We calculated the minimum direct gap, maximum zone-centre phonon frequency without LO shift and minimum optical phonon frequency of 11 crystals that contain phosphorus. The method was PBE, and the program was CP2K. The mean atomic mass needs no calculation. The formula fixes it.

| crystal | structure | minimum direct gap (eV) | max. phonon at Γ, no LO shift (cm⁻¹) | mean atomic mass (u) | min. optical phonon at Γ (cm⁻¹) |
|---|---|---|---|---|---|
| FeP2 | Pnnm | 0.646 | 477 | 39 | 209.8 |
| Al4P3N | P-43m | 0.620 | 496 | 27 | 158.4 |
| AlB2AsP2 | I-4m2 | 0.739 | 685 | 31 | 152.0 |
| InB2PN2 | P3m1 | 0.327 | 945 | 33 | 119.8 |
| ScAlP2 | P3m1 | 1.818 | 384 | 33 | 76.4 |
| Ga4SbAs2P | I-42m | 0.158 | 329 | 73 | 74.7 |
| Al4SbAs2P | Pm | 0.728 | 394 | 51 | 59.7 |
| CdP2 | Pna2_1 | 1.665 | 447 | 58 | 58.0 |
| LaAlP2 | P3m1 | 0.983 | 402 | 57 | 50.9 |
| AlGa3P4 | P-43m | 1.729 | 420 | 45 | -79.0 |
| YGaP2 | P-4m2 | 0.478 | 324 | 55 | -121.2 |

The minimum optical phonon frequency ranges from -121.2 cm⁻¹ for YGaP2 to 209.8 cm⁻¹ for FeP2. Crystals with a higher minimum optical phonon frequency mostly have a lower mean atomic mass. There are exceptions. Among the departures from this tendency is Ga4SbAs2P. Its minimum optical phonon frequency of 74.7 cm⁻¹ exceeds the -79.0 cm⁻¹ of AlGa3P4, whereas its mean atomic mass (73 u) is higher than the 45 u found for AlGa3P4. FeP2 and AlB2AsP2 also break the trend. The minimum optical phonon frequency of FeP2 is higher, at 209.8 cm⁻¹ against 152.0 cm⁻¹. But the mean atomic mass of FeP2 is higher, at 39 u against 31 u. Split the table in two. The 3 crystals that contain gallium have a mean minimum optical phonon frequency of -41.8 cm⁻¹. The remaining ones average 110.6 cm⁻¹. Read negative entries as imaginary frequencies. Where one appears, the structure is not stable in this form. Some of these crystals exist only on paper. Calculations like these do not show which ones can be made.